### Computed change in volume per atom and density of states near the Fermi level across zirconium-doped crystals that contain aluminium

The table lists change in volume per atom and density of states near the Fermi level for 9 zirconium-doped crystals that contain aluminium, calculated with r2SCAN in VASP.

| crystal | crystal structure | defect | change in volume (%) | DOS within 0.4 eV of the Fermi level (states/eV per atom) |
|---|---|---|---|---|
| TiNbAl5Cu | P4/mmm | Zr-doped, cell of 32 atoms | 1.770 | 0.636 |
| TiAl3 | Cu3Au type | Zr-doped, cell of 32 atoms | 1.292 | 0.501 |
| ScAl2 | cubic Laves | Zr-doped, cell of 24 atoms | -0.404 | 0.468 |
| YAl2 | cubic Laves | Zr-doped, cell of 24 atoms | -1.759 | 0.440 |
| Ti3NbAl2C2 | P3m1 | Zr-doped, cell of 32 atoms | 1.301 | 0.374 |
| NbAl5 | R-3c | Zr-doped, cell of 36 atoms | 1.358 | 0.353 |
| HfNbAlC | P-3m1 | Zr-doped, cell of 32 atoms | 0.359 | 0.329 |
| Hf3TiAl2C2 | P3m1 | Zr-doped, cell of 32 atoms | 1.324 | 0.308 |
| TiTa2NbAl12 | Pmmm | Zr-doped, cell of 32 atoms | 1.325 | 0.260 |

The table shows no consistent connection between change in volume per atom and density of states near the Fermi level. The highest density of states near the Fermi level belongs to Zr-doped TiNbAl5Cu (0.636 states/eV per atom), the lowest to Zr-doped TiTa2NbAl12 (0.260 states/eV per atom).